Computed distance to the site's neighbours and change in volume per atom of point defects in crystals that contain aluminium

We compute the distance to the site's neighbours and change in volume per atom of 14 point defects in crystals that contain aluminium with PBE, using the unnamed code, and collect the results in the table.

```
crystal      crystal structure                                                              defect  mean distance to neighbours (Å)  change in volume (%)
HfNbAl6                   C2/m                                          Ge-doped, cell of 24 atoms                             2.90                −0.337
Ti3Al2Mo3C4               P3m1                                           W-doped, cell of 48 atoms                             2.11                −0.001
Al3CuPt                   P3m1  Ag-doped, +2% biaxial strain in the (0001) plane, cell of 45 atoms                             2.75                 0.219
ScAlN2                   P-3m1                                          Sn-doped, cell of 48 atoms                             2.21                 0.303
Y2AlSi2                   Immm                                          Zn-doped, cell of 35 atoms                             2.54                 0.389
ScAl2In3N6                P31m                                          Sn-doped, cell of 36 atoms                             2.10                 0.513
ScAl2InO6                   R3                                           Y-doped, cell of 40 atoms                             2.29                 0.623
Al4SbAs2P                P-42m                                          Se-doped, cell of 32 atoms                             2.60                 0.816
LuAl7Au3                  R-3c                                          Cd-doped, cell of 44 atoms                             2.70                 0.817
Al3Ga5N8                  P3m1                                          Ge-doped, cell of 48 atoms                             1.92                 0.822
Li3Al2Pd3                 Pmm2                                          Ag-doped, cell of 32 atoms                             2.77                 0.932
ZnAl2Se4                   I-4                                                              10% Ge                             2.58                 1.127
Ti4Al3Ga                  Pmmm                                          Zr-doped, cell of 32 atoms                             2.89                 1.266
AlGaIn2N4                  I-4                                          Cd-doped, cell of 32 atoms                             2.22                 2.284
```

At 2.90 Å, the distance to the site's neighbours of Ge-doped HfNbAl6 exceeds that of every other crystal here, and at 1.92 Å, the distance to the site's neighbours of Ge-doped Al3Ga5N8 falls below all the rest. Sorting by the change in volume per atom leaves the distance to the site's neighbours without any clear pattern. Compare Cd-doped LuAl7Au3 and Ge-doped Al3Ga5N8: the change in volume per atom is almost equal (0.817 %, 0.822 %), whereas the distance to the site's neighbours differs clearly (2.70 Å, 1.92 Å).